## Calculated mean nearest-neighbour distance and surface energy of films with (11-20) faces

The table lists the calculated mean nearest-neighbour distance and surface energy of 15 films with (11-20) faces. All values were obtained with PBE in CP2K.

\begin{tabular}{lrrrr}
\hline
crystal & crystal structure & film & mean nearest-neighbour distance (Å) & surface energy (J/m²) \\
\hline
Al2CO(11-20) & R3m & 8.1 Å & 1.880 & 1.375 \\
AlB2(11-20) & P6/mmm & 10.5 Å & 1.918 & 2.090 \\
RbAsF6(11-20) & R-3 & 11.7 Å & 1.944 & 0.082 \\
InAlN2(11-20) & R-3m & 7.6 Å & 2.065 & 1.714 \\
ScInN2(11-20) & R-3m & 9.9 Å & 2.170 & 1.881 \\
Ti2InC(11-20) & P6\_3/mmc & 4.7 Å & 2.268 & 2.123 \\
CdZnS2(11-20) & R3m & 6.0 Å & 2.361 & 0.368 \\
Li4PCl(11-20) & R-3m & 6.3 Å & 2.401 & 0.442 \\
ZnSnAsP(11-20) & R3m & 8.3 Å & 2.481 & 0.522 \\
LuSi2(11-20) & P6/mmm & 10.2 Å & 2.544 & 0.567 \\
AlIr(11-20) & R-3m & 8.4 Å & 2.574 & 2.125 \\
HgZnTe2(11-20) & P3m1 & 4.5 Å & 2.660 & 0.089 \\
Cd2TeSe(11-20) & P3m1 & 4.5 Å & 2.668 & 0.157 \\
CaCd2As2(11-20) & P-3m1 & 6.7 Å & 2.779 & 0.640 \\
AgAu(11-20) & R-3m & 5.9 Å & 2.807 & 0.964 \\
\hline
\end{tabular}

The mean nearest-neighbour distance ranges from 1.880 Å for Al2CO(11-20) to 2.807 Å for AgAu(11-20). The surface energy does not follow the mean nearest-neighbour distance in any clear way for these crystals.